I calculated the density and density of states near the Fermi level of 15 crystals that contain silicon with revTPSS, using VASP, and the table lists the results.

| crystal | density (g/cm³) | DOS within 0.2 eV of the Fermi level (states/eV per atom) |
|---|---|---|
| Pt4SiGe3 (Pm) | 13.72 | 0.240 |
| PtSi (NiAs type) | 11.87 | 0.347 |
| CoPtSi (half-Heusler) | 11.60 | 0.459 |
| Ag2HgSi (F-43m) | 10.34 | 0.472 |
| W2MoSi3Ge3 (I4mm) | 10.05 | 0.154 |
| BaPtSi3 (I4mm) | 7.20 | 0.334 |
| Si3Sn5 (P1) | 5.53 | 0.223 |
| SiGe4Sn5 (Cm) | 5.34 | 0.065 |
| MgNi3Si (Pm-3m) | 5.22 | 0.575 |
| MnSi2 (I4/mcm) | 5.06 | 0.566 |
| CdSiN2 (R-3m) | 4.52 | 0.201 |
| TiSi (Pnma) | 4.35 | 0.288 |
| SrSi (Cmcm) | 3.50 | 0.394 |
| Si3Sn (R-3m) | 3.40 | 0.512 |
| Si3C (P3m1) | 2.76 | 0.243 |

The highest density of states near the Fermi level in the table belongs to MgNi3Si (0.575 states/eV per atom), the lowest to SiGe4Sn5 (0.065 states/eV per atom). Knowing the density of a crystal in this table tells little about its density of states near the Fermi level. Taking only the 3 crystals that contain germanium, I get a mean density of states near the Fermi level of 0.153 states/eV per atom. For the rest the mean is 0.385 states/eV per atom.